Results for crystals that contain nickel: mean nearest-neighbour distance and density of states near the Fermi level

Calculations with r2SCAN+SOC in the unnamed plane-wave code yield the mean nearest-neighbour distance and density of states near the Fermi level of the 11 crystals that contain nickel in the table.

| crystal | mean nearest-neighbour distance (Å) | DOS within 0.2 eV of the Fermi level (states/eV per atom) |
|---|---|---|
| Zr2Ni (I4/mcm) | 2.7077 | 0.94 |
| In2Ni3Sn (P6/mmm) | 2.6095 | 0.54 |
| NiGe (Pnma) | 2.3244 | 0.31 |
| SrNi2Ge2 (I4/mmm) | 2.5388 | 0.59 |
| NiPdSi2 (Pmc2_1) | 2.3265 | 0.24 |
| NiCu2 (Cmcm) | 2.4686 | 0.45 |
| CoNiSi2 (Pmc2_1) | 2.2574 | 0.30 |
| NiSe2 (Pnnm) | 2.4373 | 0.59 |
| InNi6Sn (P-6m2) | 2.5280 | 1.03 |
| NiIrSi2 (Pmc2_1) | 2.3257 | 0.30 |
| Ta2Al3Ni (R-3m) | 2.5939 | 0.49 |

The mean nearest-neighbour distance ranges from 2.2574 Å for CoNiSi2 to 2.7077 Å for Zr2Ni. Crystals with a higher density of states near the Fermi level tend to have a larger mean nearest-neighbour distance as well. An exception is InNi6Sn: its density of states near the Fermi level is higher than that of In2Ni3Sn (1.03 states/eV per atom against 0.54 states/eV per atom), yet its mean nearest-neighbour distance is smaller (2.5280 Å against 2.6095 Å).